**Computed values: density of states near the Fermi level, outward shift of the neighbours and maximum shift of a host atom of germanium vacancies**

Here we look at 18 germanium vacancies. For each one, the table gives the density of states near the Fermi level, outward shift of the neighbours and maximum shift of a host atom as calculated with r2SCAN using the unnamed code.

```
crystal    crystal structure                                                      defect  DOS within 0.4 eV of the Fermi level (states/eV per atom)  mean outward shift of neighbours (Å)  max. shift of a host atom (Å)
Ta3Ge                  Pm-3n                                Ge vacancy, cell of 31 atoms                                                      0.920                                  0.03                          0.030
Ta4GeC3                P-43m                                Ge vacancy, cell of 63 atoms                                                      0.420                                 -0.09                          0.094
Hf3Ge2                P4/mbm                                Ge vacancy, cell of 39 atoms                                                      0.632                                 -0.01                          0.098
PdGe                    Pnma                                Ge vacancy, cell of 31 atoms                                                      0.282                                  0.00                          0.106
HfZn2Ge               P4/mmm                                Ge vacancy, cell of 31 atoms                                                      0.300                                 -0.07                          0.145
MoSiGe                  I4mm                                Ge vacancy, cell of 26 atoms                                                      0.383                                 -0.01                          0.166
WMoSi3Ge                Amm2                                Ge vacancy, cell of 35 atoms                                                      0.287                                 -0.06                          0.193
Pt8Si5Ge3                 Pm  Ge vacancy (next to 1 Ge, 6 Pt and 1 Si), cell of 31 atoms                                                      0.233                                 -0.04                          0.211
RhGe                   P2_13                                Ge vacancy, cell of 31 atoms                                                      0.489                                 -0.06                          0.249
WMoSi2Ge2               Cmmm                                Ge vacancy, cell of 35 atoms                                                      0.294                                 -0.06                          0.250
TiNbSiGe                  Cm                                Ge vacancy, cell of 31 atoms                                                      0.524                                 -0.09                          0.261
SiGe7Sn2                  Cm                  Ge vacancy (site 7 of 7), cell of 29 atoms                                                      0.223                                 -0.27                          0.311
TiPdGe                 P-62m        Ge vacancy (next to 6 Pd and 3 Ti), cell of 26 atoms                                                      0.614                                 -0.19                          0.329
SiGe2C                  P3m1                  Ge vacancy (next to 1 C), cell of 31 atoms                                                      0.130                                  0.39                          0.526
GeSn                    Pmma                                Ge vacancy, cell of 31 atoms                                                      0.271                                 -0.41                          0.621
Si4GeSn3                  P2                                Ge vacancy, cell of 31 atoms                                                      0.162                                 -0.29                          0.625
SiGe2Pb               Pmn2_1        Ge vacancy (next to 1 Pb and 3 Si), cell of 31 atoms                                                      0.254                                 -0.45                          2.072
SiGe2Sn                   Pm                  Ge vacancy (site 1 of 6), cell of 23 atoms                                                      0.151                                 -0.54                          2.351
```

As a general pattern, the outward shift of the neighbours tends to be smaller where the maximum shift of a host atom is larger. Some crystals may not follow it. Not every pair follows it. Compare the Ge vacancy in SiGe2C and the Ge vacancy in Ta4GeC3: the maximum shift of a host atom of the Ge vacancy in SiGe2C is 0.526 Å, that of the Ge vacancy in Ta4GeC3 is 0.094 Å, but for the outward shift of the neighbours we find 0.39 Å for the Ge vacancy in SiGe2C and -0.09 Å for the Ge vacancy in Ta4GeC3, so the outward shift of the neighbours of the Ge vacancy in SiGe2C is larger.